Calculated minimum optical phonon frequency, Fermi velocity, maximum atomic spin moment and lattice parameter a of crystals of the NiAs type

We collect here the minimum optical phonon frequency, Fermi velocity, maximum atomic spin moment and lattice parameter a of 6 crystals of the NiAs type. PBE calculations in the unnamed plane-wave code provide every value.

```
crystal  min. optical phonon at Γ (cm⁻¹)  mean Fermi velocity (×10⁵ m/s)  max. spin moment of an atom (μB)  a (Å)
MnSb                              113.58                            4.80                             3.257   4.10
CoSn                              133.74                            4.73                             0.912   4.06
CrSb                              131.13                            4.62                             2.798   4.02
MnS                               136.95                            3.46                             3.857   3.54
TiCu                              122.15                            1.59                             0.499   4.01
FeSe                              104.99                            1.39                             2.897   3.64
```

A higher Fermi velocity usually goes with a larger lattice parameter a, although the trend is not strict. MnS and TiCu run against this trend: MnS has the higher Fermi velocity (3.46 ×10⁵ m/s against 1.59 ×10⁵ m/s), yet its lattice parameter a is smaller, 3.54 Å against 4.01 Å. FeSe has the lowest Fermi velocity of the set and MnSb the highest, with 1.39 ×10⁵ m/s and 4.80 ×10⁵ m/s.